Formation energy, density and mean nearest-neighbour distance of crystals that contain boron

Here we list formation energy, density and mean nearest-neighbour distance for 11 crystals that contain boron. The calculations used PET-MAD-S 1.6 and were run in UPET 0.3.1. The mean atomic mass is not a calculated result. It follows from the formula.

| crystal | structure | formation energy (eV/atom) | density (g/cm³) | mean nearest-neighbour distance (Å) | mean atomic mass (u) |
|---|---|---|---|---|---|
| B5As2N3 | R3m | -0.151 | 4.6 | 1.665 | 24.59 |
| B2PN | P3m1 | -0.311 | 3.1 | 1.696 | 16.65 |
| B2AsN | P-4m2 | 0.067 | 4.8 | 1.788 | 27.64 |
| V3B4 | Immm | -0.891 | 5.5 | 1.950 | 28.01 |
| B5SbAsP3 | R3m | -0.164 | 4.3 | 2.003 | 34.37 |
| MoB | I4_1/amd | -0.529 | 8.6 | 2.093 | 53.38 |
| ScHfB2 | Pmc2_1 | -0.716 | 7.8 | 2.153 | 61.27 |
| In2B2AsP3 | Pmm2 | -0.010 | 4.7 | 2.183 | 52.39 |
| Al7BP8 | R3m | -0.593 | 2.4 | 2.292 | 27.97 |
| TaNbB2 | P4/mmm | -0.695 | 10.0 | 2.308 | 73.87 |
| Al2GaB3Sb6 | P3m1 | 0.219 | 5.2 | 2.405 | 73.89 |

The density is highest for TaNbB2 and lowest for Al7BP8. The values are 10.0 g/cm³ and 2.4 g/cm³. Sorting by density roughly sorts by mean atomic mass too. Crystals with a higher density mostly have a higher mean atomic mass. Compare B2AsN and B5SbAsP3. B2AsN has the higher density, 4.8 g/cm³ against 4.3 g/cm³. But its mean atomic mass is lower, 27.64 u against 34.37 u. The atoms of B5SbAsP3 are heavier than those of B2AsN. Yet B5SbAsP3 is the less dense one. The reason is volume. Each atom in B5SbAsP3 takes up 13.3 Å³, against 9.6 Å³ in B2AsN. For the 4 crystals that contain phosphorus, the density averages 3.6 g/cm³. For the remaining crystals it averages 6.6 g/cm³.